### Table of product of resistivity and mean free path and basal-plane Drude plasma energy for crystals of space group I4/mmm

Calculations with PBE in VASP 6.6.1 were carried out for 17 crystals of space group I4/mmm, and the resulting product of resistivity and mean free path and basal-plane Drude plasma energy are collected below. It should be kept in mind that some of these crystals are known only from calculations. Whether all of them can be made is not shown here.

```
crystal	resistivity × mean free path (×10⁻¹⁶ Ω m²)	basal-plane Drude plasma energy (eV)
RhRu4	4.7	8.7
WMo2	6.9	7.9
Co2Pd	7.3	6.6
W2Mo	7.8	7.6
Cu2Pt	8.4	7.1
Ag2Pt	9.2	7.5
LuNi2B2C	9.6	4.7
HfNi2Si2	9.9	4.6
YNi2B2C	10.1	4.7
LaNi2Ge2	11.8	4.1
Hf2Pd	12.3	4.6
LaPt2B2C	12.9	4.5
Zr2TaC3	13.2	5.2
LaCo2Ge2	14.0	2.9
LaNi2P2	15.6	3.7
LaCu2Si2	15.8	4.8
SrAl4	22.1	5.0
```

Values of the basal-plane Drude plasma energy range from 2.9 eV for LaCo2Ge2 to 8.7 eV for RhRu4. A higher basal-plane Drude plasma energy mostly goes with a smaller product of resistivity and mean free path. An exception is seen for SrAl4 and LaNi2Ge2: SrAl4 has the higher basal-plane Drude plasma energy of the two (5.0 eV against 4.1 eV), yet its product of resistivity and mean free path is larger (22.1 ×10⁻¹⁶ Ω m² against 11.8 ×10⁻¹⁶ Ω m²). Among the 5 crystals that contain lanthanum, the basal-plane Drude plasma energy averages 4.0 eV, against 6.2 eV among the others.